Table of volume per atom, density and band gap for crystals that contain cadmium

Below are the volume per atom, density and band gap of 7 crystals that contain cadmium. These were computed, not measured. We used BLYP as run in SIESTA 5.4.2. The mean atomic mass came from the formula alone, not from the calculations.

```
crystal       structure  volume per atom (Å³)  mean atomic mass (u)  density (g/cm³)  band gap (eV)
ZnCd3N            Pm-3m                 20.20                 83.32            6.851          0.000
ZnIn4CdO8         F-43m                 14.60                 54.65            6.214          0.792
CdO            P4_2/mnm                 18.11                 64.20            5.888          0.000
CdF2           fluorite                 14.25                 50.14            5.841          2.787
Mg2CdO3            Immm                 11.47                 34.84            5.041          1.617
Be4CdS5             R3m                 16.94                 30.88            3.026          1.747
Ca2Mg2CdCuS6       P31m                 23.42                 41.42            2.937          0.000
```

We saw a tendency in the table. Where the band gap was larger, the volume per atom was mostly smaller. The tendency failed for CdF2 and Mg2CdO3. CdF2 had a larger band gap (2.787 eV against 1.617 eV). But its volume per atom of 14.25 Å³ was larger than the 11.47 Å³ of Mg2CdO3.

Calculated with BLYP, band gaps are usually too small compared with measurement. BLYP tends to overestimate volumes a little. The densities are then a little too low.